The table collects the calculated lattice parameter a and formation energy of 9 crystals of space group Fm-3m that contain oxygen, obtained with SevenNet-0+D3(BJ) as implemented in SevenNet 0.13.0. The mean atomic mass is not a result of the calculations but follows directly from the chemical formula.

| crystal | mean atomic mass (u) | a (Å) | formation energy (eV/atom) |
|---|---|---|---|
| SrCaTi2O6 | 31.94 | 7.781 | -3.24 |
| NaTi2BiO6 | 42.37 | 7.729 | -2.45 |
| Sr2TiSnO6 | 43.78 | 8.006 | -2.82 |
| SrTi2PbO6 | 48.65 | 7.861 | -2.83 |
| Ba2TiSnO6 | 53.72 | 8.166 | -2.80 |
| Ba2YNbO6 | 55.25 | 8.516 | -3.16 |
| Sr2TaInO6 | 56.70 | 8.213 | -2.77 |
| Sr2ZrPbO6 | 56.97 | 8.429 | -2.53 |
| Ba2ZrHfO6 | 64.04 | 8.411 | -3.44 |

- Values of the lattice parameter a range from 7.729 Å for NaTi2BiO6 to 8.516 Å for Ba2YNbO6.
- In most cases, the lattice parameter a is larger where the mean atomic mass is higher.
- The tendency does not hold for Ba2ZrHfO6 and Ba2YNbO6. With a mean atomic mass of 64.04 u, Ba2ZrHfO6 exceeds Ba2YNbO6 (55.25 u), but its lattice parameter a, 8.411 Å, is smaller than that of Ba2YNbO6, 8.516 Å.
- A mean lattice parameter a of 7.909 Å is obtained for the 5 crystals that contain titanium, and one of 8.392 Å for the rest.

Whether all of these crystals can be made is not shown by calculations of this kind, and several exist only on paper.